We calculated the density, lattice parameter b and volume per atom of 8 crystals of space group Pmma that contain platinum with MACE-MPA-0, using MACE, and collected the results in the table below. Unlike the other columns, the mean atomic mass needs no calculation. The formula gives it.

```
crystal     mean atomic mass (u)  density (g/cm³)  b (Å)  volume per atom (Å³)
TiPt                      121.47             12.9   2.78                15.636
PtMo                      145.52             15.9   2.72                15.204
VPt                       123.01             14.3   2.69                14.317
ZrPtSi2                    85.62              8.6   3.71                16.534
CoPt                      127.01             15.7   2.69                13.472
Fe3Ni2Pt                   80.00             10.8   3.68                12.350
Fe2NiCuPt4                126.78             15.2   3.63                13.868
ZrPtGe2                   107.89             10.1   3.86                17.731
```

Ordering the crystals by rising lattice parameter b puts them roughly in order of falling density. PtMo and VPt run the other way. The lattice parameter b of PtMo, at 2.72 Å, is larger than the 2.69 Å of VPt, yet the density of PtMo is higher, at 15.9 g/cm³ against 14.3 g/cm³.